Computed minimum direct gap, density and volume per atom of selected crystals that contain magnesium

Using N12 as implemented in VASP, the minimum direct gap, density and volume per atom of 10 crystals that contain magnesium were calculated. The results are shown below.

```
crystal     structure  minimum direct gap (eV)  density (g/cm³)  volume per atom (Å³)
Mg2PN3         Cmc2_1                      4.6             3.21                  10.5
Mg2SeS          I-42d                      3.1             2.80                  23.7
MgHgS2           R-3m                      2.1             5.08                  23.6
BaMg2P2         P-3m1                      1.8             3.45                  23.8
Li2MgGeSe4      I-42m                      1.8             3.74                  23.7
MgZn5Se6         Pmm2                      1.6             4.96                  23.0
BaMg2Sb2        P-3m1                      1.3             4.55                  31.4
BaMg2N2         P-3m1                      1.2             4.65                  15.3
MgCu2GeSe4      I-42m                      0.3             5.01                  22.4
MgAg2GeSe4      I-42m                      0.3             5.12                  25.5
```

The density and the minimum direct gap tend to move in opposite directions: a higher density usually comes with a smaller minimum direct gap. MgHgS2 goes against this trend. Its density is higher than that of BaMg2Sb2, 5.08 g/cm³ against 4.55 g/cm³. Yet its minimum direct gap is larger, 2.1 eV against 1.3 eV. MgHgS2 and MgAg2GeSe4 differ little in density (5.08 g/cm³ and 5.12 g/cm³) but clearly in minimum direct gap (2.1 eV and 0.3 eV).